### Results for crystals that contain nitrogen: volume per atom, Young's modulus and density

For this table we calculated the volume per atom, Young's modulus and density of 13 crystals that contain nitrogen, using PBEsol as implemented in VASP 6.6.1. The mean atomic mass is not a calculated result. It follows directly from the formula.

```
crystal            volume per atom (Å³)  mean atomic mass (u)  Young's modulus (GPa)  density (g/cm³)
Ta2NbCN2 (P-6m2)                 10.846                 82.47                    537           12.627
Ti4BN3 (Pm-3m)                    9.669                 30.54                    455            5.245
TiNb2CN2 (I4/mmm)                10.372                 45.62                    423            7.303
Hf3VN4 (P4/mmm)                  10.798                 80.31                    407           12.349
Sc2AlGaN4 (R3m)                  10.040                 30.33                    350            5.016
HfGe5N8 (R-3m)                   10.569                 46.69                    340            7.336
Y3AlN4 (Pm-3m)                   13.244                 43.72                    309            5.481
Hf4CN (Cmmm)                     15.466                123.33                    271           13.242
GaBAsN (Cm)                      12.492                 42.37                    233            5.631
Al4PN3 (P3m1)                    12.477                 22.62                    186            3.010
GaIn2N3 (P3m1)                   14.120                 56.90                    160            6.691
Al2GaAsN2 (P3m1)                 13.746                 37.77                    121            4.563
NbVN2 (P3m1)                     11.608                 42.97                    116            6.146
```

The Young's modulus mostly runs against the volume per atom: when the volume per atom is larger, the Young's modulus is usually lower. One exception is Hf4CN. Its volume per atom is larger than that of NbVN2 (15.466 Å³ against 11.608 Å³), yet its Young's modulus is higher (271 GPa against 116 GPa). The mean Young's modulus is 410 GPa for the 3 crystals that contain carbon and 268 GPa for all the others. Of all entries, NbVN2 has the lowest Young's modulus and Ta2NbCN2 the highest, at 116 GPa and 537 GPa respectively.